## Table of mean nearest-neighbour distance and density for crystals that contain oxygen

For 14 crystals that contain oxygen I computed mean nearest-neighbour distance and density at the PET-OMat-S level in UPET. The table gives the values. The column with the mean atomic mass comes from the formulas, not from the calculations.

```
crystal                mean nearest-neighbour distance (Å)  density (g/cm³)  mean atomic mass (u)
MgCdGe2O4 (P4mm)                                    2.0574             4.59                  43.2
Sr2PtS2O2 (Imm2)                                    2.2834             5.78                  66.6
BaSrO2 (R-3m)                                       2.6774             5.39                  64.2
InBiO3 (R32)                                        2.2523             8.15                  74.4
Ba2LaTaO6 (Pmm2)                                    2.1583             6.13                  69.1
NaLiTaO2 (P3m1)                                     2.1219             6.32                  48.6
Ca2NbBiO6 (P4/mmm)                                  2.2330             5.20                  47.8
Ti3WO8 (P2/m)                                       1.9821             5.67                  38.0
ZrHf2GeO8 (Pmm2)                                    2.0100             8.01                  54.1
Ca4Mn2Al2O11 (P4/mmm)                               1.9945             3.90                  26.3
VBO4 (I-4)                                          1.5150             2.32                  21.0
MoO2 (rutile)                                       2.0198             5.91                  42.6
SiGeSn2O8 (P-4m2)                                   1.7177             2.70                  38.8
HfTi2VO8 (P2)                                       1.9363             5.10                  37.8
```

Crystals with a higher density mostly have a higher mean atomic mass as well. NaLiTaO2 and Sr2PtS2O2 are an exception. NaLiTaO2 has the higher density (6.32 g/cm³ against 5.78 g/cm³). Yet its mean atomic mass is lower, at 48.6 u against 66.6 u. Although the atoms of Sr2PtS2O2 are heavier than those of NaLiTaO2, Sr2PtS2O2 is the less dense of the two. This follows from the volume per atom, which is 19.2 Å³ for Sr2PtS2O2 and 12.8 Å³ for NaLiTaO2. Since density is mean atomic mass over that volume, the extra room outweighs the extra mass. Likewise, Ti3WO8 does not follow the tendency when compared with MgCdGe2O4. With 5.67 g/cm³ it has the higher density (against 4.59 g/cm³ for MgCdGe2O4), while its mean atomic mass is lower than that of MgCdGe2O4, at 38.0 u versus 43.2 u. Why is MgCdGe2O4 less dense than Ti3WO8 when its atoms are heavier? They take up more room, 15.6 Å³ per atom compared with 11.1 Å³, and density is mean atomic mass over volume per atom. I obtain almost equal densities for Sr2PtS2O2 and Ti3WO8, 5.78 g/cm³ and 5.67 g/cm³, yet a mean atomic mass of 66.6 u for Sr2PtS2O2 and 38.0 u for Ti3WO8. The largest value of density in this set, 8.15 g/cm³, is that of InBiO3. The smallest, 2.32 g/cm³, is that of VBO4.